**Films that contain tantalum with their calculated density of states near the Fermi level and mean nearest-neighbour distance**

This table gives calculated density of states near the Fermi level and mean nearest-neighbour distance for 7 films that contain tantalum. The method is PBE, and the calculations were done in VASP.

| crystal | crystal structure | film | DOS within 0.2 eV of the Fermi level (states/eV per atom) | mean nearest-neighbour distance (Å) |
|---|---|---|---|---|
| Ta2Nb3N5(010) | Amm2 | 14.8 Å | 0.348 | 2.1853 |
| Ta2SeC(11-20) | P-6m2 | 7.9 Å | 0.455 | 2.2722 |
| TaNbAsP(100) | Imm2 | 10.2 Å | 0.492 | 2.5073 |
| Ta2WSi6(001) | C222 | 13.1 Å | 0.583 | 2.5507 |
| TaNi3(001) | Pmmn | 9.1 Å | 0.627 | 2.5002 |
| TiTaSiGe(100) | Pmmn | 3.6 Å | 0.806 | 2.5844 |
| Cs2TaCl6(111) | Fm-3m | 12.3 Å | 1.044 | 2.7062 |

Where the mean nearest-neighbour distance is larger, the density of states near the Fermi level is mostly higher too. TaNbAsP(100) and TaNi3(001) go against this. Although TaNbAsP(100) has the larger mean nearest-neighbour distance of the two (2.5073 Å and 2.5002 Å), its density of states near the Fermi level of 0.492 states/eV per atom is lower than the 0.627 states/eV per atom of TaNi3(001).